Calculations with PBE in VASP 6.6.1 give the defect formation energy and density of states near the Fermi level of 10 iron vacancies, collected in the table below.

```
crystal  crystal structure                                       defect  defect formation energy (eV)  DOS within 0.4 eV of the Fermi level (states/eV per atom)
FeTe             NiAs type                 Fe vacancy, cell of 31 atoms                         -0.43                                                       0.98
AlFe             CsCl type                 Fe vacancy, cell of 31 atoms                          0.75                                                       1.05
TiFe             CsCl type                 Fe vacancy, cell of 31 atoms                          0.83                                                       0.44
FeSb3                 Im-3                 Fe vacancy, cell of 31 atoms                          1.16                                                       0.72
FePt                  R-3m                 Fe vacancy, cell of 31 atoms                          1.35                                                       0.97
FeCoSi4               R-3m                 Fe vacancy, cell of 23 atoms                          1.50                                                       0.49
FeNiB2              Pmn2_1                 Fe vacancy, cell of 31 atoms                          1.62                                                       0.44
Fe7Co                Im-3m  Fe vacancy (next to 8 Fe), cell of 31 atoms                          2.10                                                       0.82
V2FePd              P4/mmm                 Fe vacancy, cell of 31 atoms                          2.13                                                       1.17
HfFe2          cubic Laves                 Fe vacancy, cell of 23 atoms                          2.97                                                       0.91
```

Although the Fe vacancy in FeTe and the Fe vacancy in FePt share nearly the same density of states near the Fermi level (0.98 states/eV per atom and 0.97 states/eV per atom), they differ clearly in defect formation energy, with -0.43 eV and 1.35 eV. Whatever connection there may be between density of states near the Fermi level and defect formation energy, it does not show up in these numbers.

Energies of the defects, all neutral, are given for atoms exchanged with the pure elements.